### Calculated band gap and ionisation energy for films with (11-20) faces that contain carbon

The table lists band gap and ionisation energy for 11 films with (11-20) faces that contain carbon. All values were calculated with HSE06@PBE in GPAW 26.7.0. All crystal structures come from an earlier relaxation with PBEsol.

```
crystal                crystal structure                   film  band gap (eV)  ionisation energy (eV)
RbSrCO3F(11-20)                        –  8 Å, O at the surface          5.230                   6.701
Rb3Sr3C3S2O7F3(11-20)                  –  8 Å, S at the surface          4.233                   6.120
SiC(11-20)                      wurtzite        9.2 Å, H-capped          3.817                   5.703
SnC(11-20)                      wurtzite        7.1 Å, H-capped          3.497                   5.252
GeSiC2(11-20)                        R3m        9.5 Å, H-capped          3.058                   5.354
Al2CS(11-20)                        P3m1                  3.4 Å          2.732                   5.845
Cs2PtC2(11-20)                     P-3m1                 11.2 Å          1.676                   2.658
ZnSiCS(11-20)                          –  8 Å, S at the surface          1.627                   5.366
Zn5Si5C5S3O2(11-20)                    –  8 Å, O at the surface          1.396                   5.076
Si3SnC4(11-20)                      P3m1                  8.0 Å          1.024                   5.452
Si2PbC3(11-20)                      P3m1                  9.9 Å          0.885                   4.526
```

The trend is positive. A higher ionisation energy usually comes with a larger band gap. Not every pair fits. For Si3SnC4(11-20), the ionisation energy is 5.452 eV, higher than the 5.252 eV of SnC(11-20). Its band gap of 1.024 eV is smaller than the 3.497 eV of SnC(11-20).